### Results: work function, density of states near the Fermi level, mean nearest-neighbour distance and surface energy for films that contain molybdenum

I used GPAW 26.7.0 with PBEsol to calculate the work function, density of states near the Fermi level, mean nearest-neighbour distance and surface energy of the 15 films that contain molybdenum in this table.

```
crystal           crystal structure    film  work function (eV)  DOS within 0.2 eV of the Fermi level (states/eV per atom)  mean nearest-neighbour distance (Å)  surface energy (J/m²)
Zr3Ru2MoSi3(010)               Amm2   5.9 Å                4.00                                                      0.890                               2.5392                    2.7
MoP2(010)                    Cmc2_1   5.6 Å                4.96                                                      0.607                               2.2828                    1.6
WMoC2(11-20)                  P-6m2   5.8 Å                4.53                                                      0.579                               2.0829                    4.0
Mo2AsP(100)                  Pmn2_1   9.8 Å                4.43                                                      0.637                               2.4213                    2.0
WMo2(110)                    I4/mmm   6.7 Å                4.82                                                      1.010                               2.6488                    3.4
WMoSi4(010)                    Cmmm  15.7 Å                4.49                                                      0.321                               2.5627                    2.7
TaWMo(110)                     I4mm   9.0 Å                4.68                                                      0.763                               2.6649                    3.2
MoB2(11-20)                  P6/mmm   4.5 Å                5.26                                                      0.602                               1.9336                    2.6
TaMo(010)                      Cmmm  11.5 Å                4.75                                                      0.822                               2.7203                    2.8
WMo2C3(010)                      Cm   7.2 Å                4.45                                                      0.447                               2.1029                    3.9
W3Mo2(001)                     C2/m  10.0 Å                3.94                                                      0.709                               2.6379                    3.7
W3Mo(010)                      Immm   4.5 Å                4.65                                                      0.959                               2.5805                    3.3
WMoO4(010)                     Cmmm  14.0 Å                5.32                                                      0.345                               1.9432                    1.5
TiMo(010)                      Cmmm  13.9 Å                4.71                                                      1.177                               2.6436                    2.4
Co2MoB4(001)                   Immm  12.4 Å                5.12                                                      0.399                               1.9252                    2.7
```

As a rule in this table, a larger mean nearest-neighbour distance goes together with a higher density of states near the Fermi level. I note WMoSi4(010) against MoB2(11-20) as an exception: the mean nearest-neighbour distance is 2.5627 Å vs. 1.9336 Å, so the mean nearest-neighbour distance of WMoSi4(010) is larger, while its density of states near the Fermi level, 0.321 states/eV per atom, is lower than the 0.602 states/eV per atom I get for MoB2(11-20). The mean nearest-neighbour distance is almost equal for TaWMo(110) and TiMo(010), 2.6649 Å against 2.6436 Å, yet the density of states near the Fermi level differs clearly, 0.763 states/eV per atom against 1.177 states/eV per atom.